For 10 crystals that contain carbon, PBEsol calculations in VASP 6.6.1 yield the density of states near the Fermi level and mean nearest-neighbour distance shown in the table.

```
crystal              DOS within 0.2 eV of the Fermi level (states/eV per atom)  mean nearest-neighbour distance (Å)
Si4GeC3 (Pmm2)                                                           0.103                                 1.96
ZrHf3C4 (P4/mmm)                                                         0.142                                 2.30
ZrHf3C4 (Pmmm)                                                           0.144                                 2.30
SiGe2C (Pmm2)                                                            0.152                                 2.16
CuC6 (P6/mmm)                                                            0.236                                 1.56
Zr2HfNb2C2N3 (Imm2)                                                      0.317                                 2.23
Lu6ZnGeC2 (P4/mmm)                                                       0.404                                 2.51
FeCS3 (R-3c)                                                             0.473                                 1.81
ScCoBC (P4mm)                                                            0.579                                 1.82
TaNbSiC (R3m)                                                            0.670                                 2.31
```

TaNbSiC has the highest density of states near the Fermi level in the table, at 0.670 states/eV per atom, and Si4GeC3 the lowest, at 0.103 states/eV per atom. Across the table, the mean nearest-neighbour distance and the density of states near the Fermi level vary without a clear connection. Similar mean nearest-neighbour distances, 2.30 Å for ZrHf3C4 (Pmmm) and 2.31 Å for TaNbSiC, go with distinct densities of states near the Fermi level, 0.144 states/eV per atom and 0.670 states/eV per atom. The mean density of states near the Fermi level is 0.201 states/eV per atom over the 3 crystals that contain zirconium and 0.374 states/eV per atom over the others.